Calculated gap between filled and empty levels and maximum atomic spin moment across phosphorus-doped crystals

The gap between filled and empty levels and maximum atomic spin moment of 9 phosphorus-doped crystals fill the table below. None of these numbers is measured. The unnamed code computes them all with PBE.

| crystal | crystal structure | defect | gap between filled and empty levels (eV) | max. spin moment of an atom (μB) |
|---|---|---|---|---|
| RbCa2AsSe | I-4m2 | P-doped, cell of 25 atoms | 0.000 | 0.384 |
| Na2MgC2O6 | R-3 | P-doped, cell of 44 atoms | 1.283 | 0.186 |
| Lu2TaNbO8 | P2 | P-doped, cell of 24 atoms | 0.547 | 0.375 |
| BaSr2MgGe2O8 | P-3m1 | P-doped, cell of 28 atoms | 0.000 | 0.298 |
| KYS2 | R-3m | P-doped, cell of 52 atoms | 0.000 | 0.399 |
| TiSiC2 | R3m | P-doped, cell of 48 atoms | 0.000 | 0.092 |
| LaGd3O6 | Pm | P-doped, cell of 30 atoms | 0.303 | 6.800 |
| Ba3SrH6Se12N2 | P-6 | P-doped, cell of 24 atoms | 0.289 | 0.145 |
| PtSn2Se2S4 | – | P-doped, sheet, cell of 27 atoms | 0.328 | 0.268 |

The mean gap between filled and empty levels reaches 0.533 eV in the 4 crystals that contain oxygen and 0.123 eV in the remaining crystals. In these crystals, the gap between filled and empty levels does not follow the maximum atomic spin moment in any clear way.